Here are elastic constant C12 and maximum zone-centre phonon frequency without LO shift for 9 crystals of two elements. None of these are measured. They were calculated with SevenNet-l3i5 in SevenNet.

| crystal | structure | C12 (GPa) | max. phonon at Γ, no LO shift (cm⁻¹) |
|---|---|---|---|
| NiPd | P-3m1 | 131.87 | 291.4 |
| Nb2Se5 | I4/mmm | 55.30 | 272.6 |
| Ta4C5 | I4/m | 131.13 | 689.1 |
| NbMo | CsCl type | 187.79 | 169.6 |
| NbC | rock salt | 119.23 | 456.6 |
| ZrPb3 | I4/mmm | 80.14 | 88.0 |
| Nb5P6 | P6_3/mcm | 89.72 | 397.7 |
| MnFe2 | CdI2 type | 128.58 | 244.0 |
| Zr3C | P6_322 | 56.61 | 435.7 |

There is no clear link between maximum zone-centre phonon frequency without LO shift and elastic constant C12 in these data. The elastic constant C12 ranges from 55.30 GPa for Nb2Se5 to 187.79 GPa for NbMo.